### How crystals of space group Pm compare in formation energy, volume per atom and density

For 9 crystals of space group Pm, we calculate the formation energy, volume per atom and density with PBEsol, running the calculations in VASP, and collect the results in the table below.

```
crystal,formation energy (eV/atom),volume per atom (Å³),density (g/cm³)
Mg3Cu5O8,-1.2691,11.4,4.74
Y2Sc3In3N8,-1.1472,12.5,6.37
HfCoPt2Si4,-0.6285,14.4,10.66
Pd8Si7Ge,-0.6052,14.7,7.91
ZrTi2CoSi4,-0.6508,14.9,5.00
Si6GeSn4C,0.2496,22.0,4.59
AlGa2As3,-0.3531,22.8,4.75
Pb4TeSeS2,-0.4529,28.9,7.90
Al3In3Sb5As,-0.1085,30.7,5.00
```

This set of crystals reveals no clear connection between the formation energy and the density. Between Si6GeSn4C, at 4.59 g/cm³, and HfCoPt2Si4, at 10.66 g/cm³, lie the densities of all the other crystals.